**Computed volume per atom and density of crystals of space group I4/mmm**

We calculated the volume per atom and density of 11 crystals of space group I4/mmm with SevenNet-l3i5, using SevenNet, and collected the results in the table below. The mean atomic mass is not a calculated result. It follows directly from the formula.

\begin{tabular}{lrrr}
\hline
crystal & volume per atom (Å³) & density (g/cm³) & mean atomic mass (u) \\
\hline
TiAu2 & 17.30 & 14.14 & 147 \\
Tl2Cd2CuO6 & 14.06 & 8.51 & 72 \\
Sr3V2O7 & 13.16 & 5.01 & 40 \\
Ca2SnO4 & 14.20 & 4.39 & 38 \\
SrLi2Ta2Te7 & 27.71 & 6.78 & 113 \\
Gd2TeO2 & 20.20 & 7.79 & 95 \\
Cr2Al & 12.61 & 5.75 & 44 \\
Pt2Sn & 19.83 & 14.20 & 170 \\
Pb3SeS2 & 28.10 & 7.53 & 127 \\
In4Au & 25.41 & 8.58 & 131 \\
Sn4PbSe5 & 28.31 & 6.32 & 108 \\
\hline
\end{tabular}

On the whole, the mean atomic mass goes up with the density: where the density is higher, the mean atomic mass is mostly higher too. One exception is Tl2Cd2CuO6 compared with SrLi2Ta2Te7: Tl2Cd2CuO6 has the higher density of the two (8.51 g/cm³ against 6.78 g/cm³), yet its mean atomic mass is lower (72 u against 113 u).

SrLi2Ta2Te7 has the heavier atoms but still the lower density, since they are spread over 27.71 Å³ per atom, compared with 14.06 Å³ in Tl2Cd2CuO6. The density is highest for Pt2Sn (14.20 g/cm³) and lowest for Ca2SnO4 (4.39 g/cm³). Tl2Cd2CuO6 and In4Au have nearly the same density (8.51 g/cm³ and 8.58 g/cm³), but clearly different mean atomic masses: 72 u for Tl2Cd2CuO6 and 131 u for In4Au.